We calculated density of states near the Fermi level, surface energy, maximum atomic spin moment and work function for 7 films with (100) faces. The runs used PBE in Quantum ESPRESSO 7.5. Results are in the table.

| crystal | crystal structure | film | DOS within 0.2 eV of the Fermi level (states/eV per atom) | surface energy (J/m²) | max. spin moment of an atom (μB) | work function (eV) |
|---|---|---|---|---|---|---|
| MnFeNi2(100) | I-4m2 | 5.3 Å | 1.03 | 2.1 | 3.67 | 4.45 |
| BaMnCoAs2(100) | I-4m2 | 6.0 Å | 0.63 | 0.9 | 3.26 | 3.14 |
| Fe2Ni3(100) | C2/m | 10.8 Å | 1.05 | 2.2 | 2.87 | 4.54 |
| FeNi6(100) | C2/m | 12.4 Å | 1.35 | 2.2 | 2.78 | 4.68 |
| BaCoCuAs2(100) | I-4m2 | 8.3 Å | 0.69 | 0.6 | 1.24 | 3.69 |
| BaCoNiAs2(100) | I-4m2 | 4.0 Å | 0.74 | 0.7 | 0.92 | 4.25 |
| MoO2(100) | P4_2/mnm | 9.3 Å | 0.79 | 1.3 | 0.63 | 4.70 |

Sorting by surface energy roughly sorts by density of states near the Fermi level too. A higher surface energy mostly means a higher density of states near the Fermi level. BaMnCoAs2(100) and BaCoCuAs2(100) go against this. BaMnCoAs2(100) has the higher surface energy (0.9 J/m² against 0.6 J/m²), yet its density of states near the Fermi level is lower: 0.63 states/eV per atom against 0.69 states/eV per atom. FeNi6(100) has the highest density of states near the Fermi level in the table, at 1.35 states/eV per atom. BaMnCoAs2(100) has the lowest, at 0.63 states/eV per atom.